We calculated the ionisation energy, electron affinity and band gap of 11 films that contain aluminium with RPBE in GPAW 26.7.0 and give the results in the table. Before these calculations, the structures had been relaxed with PBEsol.

```
crystal              crystal structure                    film  ionisation energy (eV)  electron affinity (eV)  band gap (eV)
GaAlP2(11-20)                      R3m                   7.7 Å                   5.541                     4.2            1.4
AlFeF5(100)                       Immm                   3.6 Å                   4.756                     4.0            0.7
AlInCu2O4(010)                    C2/m                   4.6 Å                   4.366                     3.9            0.4
ScAlIn2N4(11-20)                     –  7 Å, Al at the surface                   5.426                     3.9            1.5
AlIn2P3(010)                      Imm2                  18.2 Å                   5.224                     3.9            1.3
AlGa3As2P2(010)                     Cm                   7.9 Å                   5.100                     3.9            1.2
Al3BiAs2(100)                    I-4m2                   4.2 Å                   4.333                     3.2            1.1
InAlN2(110)                     P4/mmm                   8.8 Å                   3.610                     3.0            0.6
NaAlSi(100)                     P4/nmm                   4.1 Å                   3.132                     2.7            0.4
AlN(11-20)                    P6_3/mmc                  13.2 Å                   4.443                     2.3            2.1
Sc2Al5Ga3N10(11-20)                  –  8 Å, Sc at the surface                   4.243                     1.9            2.3
```

As a tendency, the crystals with the larger electron affinities are also those with the higher ionisation energies, with some exceptions. One case against the tendency: AlFeF5(100) has an electron affinity of 4.0 eV and ScAlIn2N4(11-20) one of 3.9 eV, but the ionisation energy of AlFeF5(100) (4.756 eV) is lower than that of ScAlIn2N4(11-20) (5.426 eV). No crystal here has an ionisation energy above that of GaAlP2(11-20), which is 5.541 eV, and none has one below that of NaAlSi(100), which is 3.132 eV. The 3 crystals that contain phosphorus have a mean ionisation energy of 5.288 eV, the others one of 4.289 eV.